Table of density of states near the Fermi level and mean nearest-neighbour distance for crystals of two elements

The data set covers 14 crystals of two elements. For each of them the table gives the density of states near the Fermi level and mean nearest-neighbour distance, calculated with PBE in GPAW.

```
crystal    structure  DOS within 0.2 eV of the Fermi level (states/eV per atom)  mean nearest-neighbour distance (Å)
PdSi       NiAs type                                                      0.467                               2.5184
AlGa       CsCl type                                                      0.431                               2.8612
BaZn       CsCl type                                                      0.777                               3.5581
Pt2Ge3         P-3m1                                                      0.484                               2.5924
AuSn2       fluorite                                                      0.566                               2.9417
CoSi        P6_3/mmc                                                      0.874                               2.2516
CoRu            Cmmm                                                      1.569                               2.5477
Si4Ge3          C2/m                                                      0.330                               2.5134
InSi     zinc blende                                                      0.706                               2.6357
AgPd            P3m1                                                      0.748                               2.8267
SnPb            Pmma                                                      0.203                               2.9341
TaN      zinc blende                                                      0.666                               2.0616
CuAu5            R32                                                      0.320                               2.8810
TiTe2      CdI2 type                                                      0.487                               2.7768
```

The density of states near the Fermi level is highest for CoRu, at 1.569 states/eV per atom, and lowest for SnPb, at 0.203 states/eV per atom. I could not find a clear link between the density of states near the Fermi level and the mean nearest-neighbour distance in these data.